### Density and mean nearest-neighbour distance of crystals that contain niobium

The table below lists density and mean nearest-neighbour distance for 11 crystals that contain niobium, calculated with PBE in VASP. The average atomic mass column is taken from the chemical formula, not computed.

```
crystal      structure  mean atomic mass (u)  density (g/cm³)  mean nearest-neighbour distance (Å)
NbTl3Se2S2        Fmm2                 116.0              6.2                                2.646
TaNb5Al4Mo6         C2                  83.1              8.4                                2.605
Ta2Nb3P5          Amm2                  79.5              8.3                                2.543
Ta3NbS10          P4mm                  68.3              3.3                                2.331
TaNb2N3         Pmn2_1                  68.1             10.3                                2.230
TiTaNbN3         P-6m2                  60.6              9.7                                2.179
ZrHf2NbO8        P-4m2                  55.8              8.3                                2.061
LiNb2BiO6       P4/mmm                  49.8              6.3                                2.164
Nb2BiSbO10          Pm                  48.3              5.6                                1.960
Sr2NbInO6        Fm-3m                  47.9              5.7                                2.186
NbCr2CN2          P3m1                  39.5              7.1                                2.074
```

Of all entries, TaNb2N3 has the highest density, at 10.3 g/cm³. Ta3NbS10 has the lowest, at 3.3 g/cm³. Density and mean atomic mass show no clear relation in this table.